**Band gap and effective hole mass in a set of crystals of three elements**

Below are the band gap and effective hole mass of 7 crystals of three elements. We calculated them with MS2, using GPAW. The structures were relaxed beforehand with PBE+D3(BJ).

```json
[
  {"crystal": "BiSbBr6 (C2)", "band gap (eV)": 2.46, "hole mass (mₑ)": 1.91},
  {"crystal": "SnSeS (P3m1)", "band gap (eV)": 1.07, "hole mass (mₑ)": 0.71},
  {"crystal": "TiPbI6 (R3)", "band gap (eV)": 1.08, "hole mass (mₑ)": 0.81},
  {"crystal": "Ga4Te3S (P3m1)", "band gap (eV)": 0.61, "hole mass (mₑ)": 0.33},
  {"crystal": "WMoO4 (P-6m2)", "band gap (eV)": 0.34, "hole mass (mₑ)": 0.53},
  {"crystal": "TiPbBr6 (R3)", "band gap (eV)": 1.69, "hole mass (mₑ)": 1.40},
  {"crystal": "MoTeSe (P-6m2)", "band gap (eV)": 0.52, "hole mass (mₑ)": 0.76}
]
```

Of all the crystals here, BiSbBr6 has the largest band gap: 2.46 eV. At the other end sits WMoO4, with 0.34 eV. Crystals with a larger effective hole mass tend to have a larger band gap as well. The rule is not strict. WMoO4 is an exception. Its effective hole mass is larger than that of Ga4Te3S (0.53 mₑ against 0.33 mₑ). Yet its band gap is smaller: 0.34 eV against 0.61 eV.